## Calculated volume per atom and formation energy in crystals of space group C2

Calculations with PBEsol in the unnamed plane-wave code gave volume per atom and formation energy for 9 crystals of space group C2. The table collects the results.

| crystal | volume per atom (Å³) | formation energy (eV/atom) |
|---|---|---|
| Nb4P4Se3S | 16.738 | −0.85 |
| AuPdSn6Bi2 | 25.248 | −0.17 |
| AgAuSn3 | 23.005 | −0.07 |
| CuAuSn6Bi2 | 25.177 | −0.03 |
| In3AgAu | 22.113 | −0.07 |
| HfNbCN | 11.282 | −1.22 |
| Ti2Si3Ge | 14.212 | −0.62 |
| AlGa3In2As6 | 24.430 | −0.28 |
| Cd2Ge2As3P | 24.211 | −0.06 |

In most pairs of crystals, the one with the larger volume per atom also has the higher formation energy. One exception is AuPdSn6Bi2. Its volume per atom of 25.248 Å³ exceeds the 24.211 Å³ of Cd2Ge2As3P. Its formation energy, −0.17 eV/atom, is nevertheless lower than the −0.06 eV/atom of Cd2Ge2As3P. The formation energy ranges from −1.22 eV/atom for HfNbCN to −0.03 eV/atom for CuAuSn6Bi2.